Calculated values of density and lattice parameter c follow for 9 crystals with the rutile structure. Method: vdW-DF-cx. Program: SIESTA 5.4.2. Unlike the other columns, mean atomic mass follows from the formula alone.

| crystal | density (g/cm³) | mean atomic mass (u) | c (Å) |
|---|---|---|---|
| SnO2 | 6.57 | 50.24 | 3.278 |
| PtO2 | 11.44 | 75.69 | 3.230 |
| HfO2 | 9.32 | 70.16 | 3.222 |
| IrO2 | 11.71 | 74.74 | 3.173 |
| Ti2N | 4.98 | 36.58 | 3.019 |
| TiO2 | 4.23 | 26.62 | 2.957 |
| GeO2 | 5.93 | 34.88 | 2.939 |
| NbO2 | 5.88 | 41.63 | 2.898 |
| WO2 | 10.79 | 71.95 | 2.690 |

At the top of the range in density stands IrO2, with 11.71 g/cm³. At the bottom stands TiO2, with 4.23 g/cm³. The tendency is for the density to be higher in crystals whose mean atomic mass is higher.

One exception: PtO2 has a higher mean atomic mass than IrO2, 75.69 u against 74.74 u, but a lower density, 11.44 g/cm³ against 11.71 g/cm³. The density follows from two quantities: the mean atomic mass and the volume per atom. Their ratio, in u per Å³, times 1.6605 gives g/cm³.